The substitution energy and maximum gap near the Fermi level of point defects in crystals that contain indium

The following table gives the substitution energy and maximum gap near the Fermi level of 13 point defects in crystals that contain indium. Every value in it was calculated with r2SCAN in VASP.

```
crystal     crystal structure                      defect  substitution energy (eV)  max. gap near the Fermi level (eV)
CuInS2                  P-4m2  Pb-doped, cell of 32 atoms                      1.48                               0.729
Y3Sc2InN6                P3m1  Mg-doped, cell of 36 atoms                      3.27                               1.040
AlIn3P4                 P-43m  Si-doped, cell of 32 atoms                      2.38                               1.539
InGaZnO4                  R3m  Ir-doped, cell of 49 atoms                      3.20                               1.272
In2Si2O7                 C2/m  Ga-doped, cell of 44 atoms                      0.00                               3.686
In2O3                    R-3c  As-doped, cell of 30 atoms                      2.95                               0.897
Al3GaIn2N6               P3m1  Se-doped, cell of 36 atoms                      2.42                               1.313
InCuSiSe4                 I-4  Ga-doped, cell of 35 atoms                      0.21                               1.446
InAlN2                  I-42d  Sn-doped, cell of 32 atoms                      1.41                               1.704
InP               zinc blende  Bi-doped, cell of 32 atoms                      2.04                               0.640
InAgS2                  I-42d  Hg-doped, cell of 32 atoms                      1.04                               0.583
ScInSe2                   R3m  As-doped, cell of 52 atoms                      1.59                               0.273
Al2InSb3                   Cm  Zn-doped, cell of 24 atoms                      0.65                               1.030
```

If there is a connection between maximum gap near the Fermi level and substitution energy in these crystals, the table does not show it clearly. Among the 3 crystals that contain oxygen, the maximum gap near the Fermi level averages 1.952 eV. Among the others it averages 1.030 eV. For Mg-doped Y3Sc2InN6 and Zn-doped Al2InSb3 the maximum gap near the Fermi level is nearly the same, 1.040 eV and 1.030 eV, whereas the substitution energy is clearly different, 3.27 eV and 0.65 eV. I find the largest maximum gap near the Fermi level for Ga-doped In2Si2O7, at 3.686 eV, and the smallest for As-doped ScInSe2, at 0.273 eV.

I treat all defects as neutral, with energies referred to atoms exchanged with the pure elements.